Crystals that contain aluminium: estimated Vickers hardness, elastic constant C11 and bulk modulus

Calculations with PBE in GPAW 26.7.0 provided the estimated Vickers hardness, elastic constant C11 and bulk modulus of the 12 crystals that contain aluminium in the table. Unlike the other columns, the mean atomic mass was derived from the formula.

| crystal | structure | estimated Vickers hardness (GPa) | mean atomic mass (u) | C11 (GPa) | bulk modulus (GPa) |
|---|---|---|---|---|---|
| InAlN2 | P3m1 | 11.34 | 42 | 253 | 152.50 |
| AlBAs2 | P3m1 | 8.73 | 47 | 158 | 84.07 |
| Al2GaAsP2 | I-4m2 | 6.78 | 43 | 144 | 76.04 |
| Al3AsP2 | I-4m2 | 6.69 | 36 | 145 | 77.34 |
| Al2AsP | R3m | 6.51 | 40 | 140 | 74.61 |
| AlAs | Pa-3 | 6.40 | 51 | 120 | 65.55 |
| Al2SbAs | P-4m2 | 5.07 | 63 | 108 | 57.34 |
| Al2SbAs | P3m1 | 4.88 | 63 | 103 | 56.43 |
| Al2GaSb2As | P3m1 | 4.82 | 74 | 99 | 52.20 |
| AlGaIn2As4 | P-42m | 4.71 | 78 | 84 | 55.46 |
| AlIn2As3 | I-4m2 | 4.47 | 80 | 101 | 54.83 |
| GaAlSb2 | R3m | 4.41 | 85 | 92 | 47.93 |

The highest estimated Vickers hardness in the table is found for InAlN2, with 11.34 GPa. The lowest estimated Vickers hardness is that of GaAlSb2, with 4.41 GPa. For most pairs of crystals in the table, the one with the higher bulk modulus also has the higher estimated Vickers hardness. Although the bulk modulus of Al3AsP2 (77.34 GPa) is higher than that of Al2GaAsP2 (76.04 GPa), the estimated Vickers hardness of Al3AsP2 (6.69 GPa) is lower than that of Al2GaAsP2 (6.78 GPa).